All entries in the table below, the minimum direct gap, electron affinity and ionisation energy of 12 films with (110) faces, are results of calculations with PW91 performed in SIESTA. Before these calculations, all structures were relaxed with PBE.

```
crystal        crystal structure                     film  minimum direct gap (eV)  electron affinity (eV)  ionisation energy (eV)
Lu2Si2O7(110)               C2/m                   10.6 Å                    4.194                    2.35                    6.55
NbBO4(110)              I4_1/amd                    6.7 Å                    2.672                    5.20                    7.78
SiGe(110)            zinc blende          4.0 Å, H-capped                    2.265                    2.79                    5.05
GaP(110)                       –   12 Å, P at the surface                    1.848                    3.98                    5.18
Ga3AsP2(110)                   –  12 Å, As at the surface                    1.659                    3.84                    4.97
Ge(110)                     Ia-3          5.0 Å, H-capped                    1.452                    3.49                    4.88
CsKTe3(110)               Cmc2_1                    6.9 Å                    1.095                    3.07                    4.17
InAs(110)            zinc blende                    6.5 Å                    0.937                    4.28                    4.87
Ga3SbP2(110)                   –  12 Å, Sb at the surface                    0.697                    3.70                    4.00
GaSb(110)            zinc blende                    6.6 Å                    0.561                    4.35                    4.51
AlP(110)             zinc blende                    5.8 Å                    0.539                    5.06                    5.45
InBi(110)            zinc blende                    9.7 Å                    0.235                    3.79                    4.02
```

The minimum direct gap is largest for Lu2Si2O7(110) (4.194 eV) and smallest for InBi(110) (0.235 eV). The ionisation energy and the minimum direct gap broadly go together: where the ionisation energy is higher, the minimum direct gap is usually larger as well. The tendency breaks down for AlP(110) and Ge(110): AlP(110) has the higher ionisation energy of the two (5.45 eV against 4.88 eV), yet its minimum direct gap (0.539 eV) is smaller than that of Ge(110) (1.452 eV).